For 13 crystals of space group C2/m I computed minimum direct gaps at the PBE+D3(BJ) level in GPAW 26.7.0. The table gives the values. The mean atomic mass is given by the formula and was not part of the calculations.

<table>
<tr><th>crystal</th><th>minimum direct gap (eV)</th><th>mean atomic mass (u)</th></tr>
<tr><td>ScCuBr4</td><td>0.3</td><td>71.35</td></tr>
<tr><td>ScAuI4</td><td>0.4</td><td>124.92</td></tr>
<tr><td>InCuBr4</td><td>0.4</td><td>83.00</td></tr>
<tr><td>InBiSe3</td><td>0.4</td><td>112.14</td></tr>
<tr><td>Pt2SnSe6</td><td>0.8</td><td>109.19</td></tr>
<tr><td>Li2P3</td><td>0.8</td><td>21.36</td></tr>
<tr><td>AgAsBr4</td><td>1.1</td><td>83.73</td></tr>
<tr><td>GaAgBr4</td><td>1.2</td><td>82.87</td></tr>
<tr><td>CdHgBr4</td><td>2.1</td><td>105.44</td></tr>
<tr><td>YI3</td><td>2.5</td><td>117.40</td></tr>
<tr><td>SrPbI2Br2</td><td>2.9</td><td>118.07</td></tr>
<tr><td>TiZnO3</td><td>3.0</td><td>32.25</td></tr>
<tr><td>CaCdCl4</td><td>3.8</td><td>49.05</td></tr>
</table>

I find the largest minimum direct gap for CaCdCl4 (3.8 eV) and the smallest for ScCuBr4 (0.3 eV). I see no clear relation between the minimum direct gap and the mean atomic mass in this table.